We calculated the outward shift of the neighbours, defect formation energy and maximum shift of a host atom of 11 point defects in crystals that contain niobium. The calculations used MACE-MPA-0 and were run in MACE.

\begin{tabular}{lrrrrr}
\hline
crystal & crystal structure & defect & mean outward shift of neighbours (Å) & defect formation energy (eV) & max. shift of a host atom (Å) \\
\hline
NbO2 & I4\_1/a & O vacancy (site 1 of 2), cell of 23 atoms & -0.03 & 5.172 & 0.10 \\
LiNbO3 & R3c & Nb-on-Li antisite, cell of 40 atoms & -0.02 & 0.709 & 0.17 \\
Y2TaNbO8 & P2 & O vacancy (site 2 of 4), cell of 23 atoms & 0.18 & 5.675 & 0.19 \\
TaNbN2 & P-6m2 & Ta-on-Nb antisite, cell of 36 atoms & -0.02 & -0.057 & 0.02 \\
ScNbC2 & R-3m & Nb vacancy, cell of 27 atoms & 0.14 & 7.380 & 0.15 \\
Nb15In & Pm-3m & In-on-Nb antisite (site 2 of 4), cell of 32 atoms & 0.05 & 0.033 & 0.09 \\
Nb4CN2 & I-4m2 & N vacancy (site 1 of 2), cell of 34 atoms & 0.02 & 1.961 & 0.04 \\
NbCrW2P2 & P4mm & Cr-on-Nb antisite, cell of 24 atoms & -0.04 & 0.887 & 0.11 \\
Nb3Ga2 & P4/mbm & Ga vacancy, cell of 29 atoms & -0.05 & 2.780 & 0.13 \\
NbVGa6 & C2/m & Ga vacancy (next to 8 Ga, 3 Nb and 1 V), cell of 23 atoms & -0.10 & 0.945 & 0.29 \\
TiNbAl2Ru4 & P4/mmm & Nb vacancy, cell of 31 atoms & -0.03 & 4.390 & 0.04 \\
\hline
\end{tabular}

No clear link between the defect formation energy and the outward shift of the neighbours appears in these results. The O vacancy in Y2TaNbO8 has the largest outward shift of the neighbours in the table, 0.18 Å. The Ga vacancy in NbVGa6 has the smallest, -0.10 Å. The defect energies are for neutral defects. Atoms are exchanged with the pure elements.